The table below lists ionisation energy and minimum direct gap for 11 films with (100) faces. All values were calculated with HSE06 in VASP. The crystal structures had been relaxed beforehand with PBEsol, a different method from the one used here.

| crystal | crystal structure | film | ionisation energy (eV) | minimum direct gap (eV) |
|---|---|---|---|---|
| KLaTiO4(100) | P4/nmm | 7.6 Å | 5.529 | 4.4 |
| Zn3Hg3Te2Se4(100) | – | 11 Å, Te at the surface | 5.300 | 1.2 |
| SnO2(100) | rutile | 7.2 Å | 9.074 | 3.4 |
| PdSeS(100) | Pca2_1 | 8.7 Å | 4.988 | 0.7 |
| ZrSe2(100) | P2_1/c | 12.8 Å | 5.960 | 1.0 |
| Cs2IF(100) | P4/mbm | 4.4 Å | 4.214 | 3.3 |
| AgIO4(100) | I-42m | 7.8 Å | 7.428 | 1.5 |
| BaSrTiO4(100) | I4mm | 9.8 Å | 4.666 | 3.5 |
| Al5SbAs4(100) | I-4m2 | 8.2 Å | 5.449 | 1.9 |
| GeSnO4(100) | Cmmm | 6.5 Å | 9.401 | 2.7 |
| Al2GaAs3(100) | I-4m2 | 6.0 Å | 5.678 | 1.2 |

The minimum direct gap of KLaTiO4(100) is the largest here, 4.4 eV. The minimum direct gap of PdSeS(100) is the smallest, 0.7 eV. Minimum direct gap and ionisation energy don't seem to be related here in any clear way. 3 crystals in the table contain selenium. Their mean minimum direct gap is 1.0 eV, against 2.7 eV for the others.